For 11 crystals that contain hafnium I computed formation energies at the PBE level in GPAW. The table gives the values. I derived the mean atomic mass from each formula. It is not a calculated result.

```
crystal	structure	mean atomic mass (u)	formation energy (eV/atom)
HfTa	R-3m	179.72	0.18
Zr3HfNb2Zn6	Cmm2	85.85	-0.10
HfNb2Mo2C5	Imm2	61.63	-0.41
Hf2NiRu	Immm	129.19	-0.55
HfTaC2	C2/m	95.87	-0.84
Hf5SiN8	I-4	73.76	-1.29
HfNi2SnO6	R3	51.06	-1.67
HfSi3O8	Cmmm	32.56	-2.60
Ba2SrHfTi2O9	P3m1	52.03	-3.15
Zr3Hf3Ti2O16	C2	48.37	-3.32
Y2HfO5	Cmcm	54.54	-3.55
```

The formation energy and the mean atomic mass tend to rise together: a higher formation energy usually comes with a higher mean atomic mass. An exception is HfSi3O8: its formation energy (-2.60 eV/atom) is higher than that of Y2HfO5 (-3.55 eV/atom), yet its mean atomic mass (32.56 u) is lower than that of Y2HfO5 (54.54 u).